## Results for crystals that contain oxygen: formation energy and band gap

Using SIESTA 5.4.2 at the PBE level, we calculated the formation energy and band gap of 11 crystals that contain oxygen. The results are tabulated below. The mean atomic mass is derived from the formula alone and is included for reference.

```
crystal	formation energy (eV/atom)	mean atomic mass (u)	band gap (eV)
Li5V4O8 (F-43m)	-2.165	21.6	0.000
BaSr2Ru3O9 (Cmmm)	-1.882	50.7	0.000
TiCu2PbO4 (I-4m2)	-1.253	55.8	0.000
Ti2O (CdI2 type)	-1.870	37.2	0.000
Ca2In2O5 (Ima2)	-2.173	43.3	1.088
MgCr2O4 (I4_1/amd)	-2.302	27.5	1.490
CaMoPb2O6 (Fm-3m)	-1.957	64.6	1.601
MgZnO2 (I4_1/amd)	-2.080	30.4	1.853
ZrHfPb2O6 (P4/mmm)	-2.527	78.0	2.309
Sc2Ga2SiO8 (C2/m)	-2.646	29.6	2.962
Na2MgSiO4 (Pc)	-2.507	20.3	3.720
```

On the whole, the formation energy tends to fall as the band gap rises. Compare CaMoPb2O6 with Li5V4O8: the former has the larger band gap, at 1.601 eV against 0.000 eV, but its formation energy of -1.957 eV/atom is higher than the -2.165 eV/atom of Li5V4O8.

Another such case is MgZnO2. Its band gap is larger than that of Ca2In2O5 (1.853 eV and 1.088 eV respectively), yet its formation energy is higher (-2.080 eV/atom as opposed to -2.173 eV/atom). The mean band gap is 2.354 eV among the 3 crystals that contain magnesium and 0.995 eV among the rest.